Every value in the table below is a calculated one: VASP was used with PBE to obtain the density and band gap of 9 crystals of space group C2 that contain nitrogen. As a rule, PBE gives slightly larger volumes than measurement does, and therefore slightly lower densities.

| crystal | density (g/cm³) | band gap (eV) |
|---|---|---|
| Ta3Nb3C5N | 10.21 | 0.00 |
| Hf2CN | 13.12 | 0.00 |
| TaNbCN | 11.07 | 0.00 |
| Ta3Nb3C2N4 | 10.59 | 0.00 |
| Ge3Sn3N8 | 6.08 | 0.37 |
| MgGeSn2N4 | 5.35 | 0.83 |
| Zr3SiGe2N8 | 5.16 | 1.58 |
| YSc2AlIn2N6 | 5.92 | 1.62 |
| Mg3ZnSi2Sn2N8 | 4.56 | 1.79 |

The mean band gap is 0.00 eV for the 4 crystals that contain carbon and 1.24 eV for all other crystals in the table. The density runs against the band gap here. In most pairs of crystals, the one with the larger band gap has the lower density. Not every pair follows this pattern. Compare YSc2AlIn2N6 and MgGeSn2N4: YSc2AlIn2N6 has the larger band gap, 1.62 eV to 0.83 eV, and still its density, 5.92 g/cm³, is higher than the 5.35 g/cm³ of MgGeSn2N4.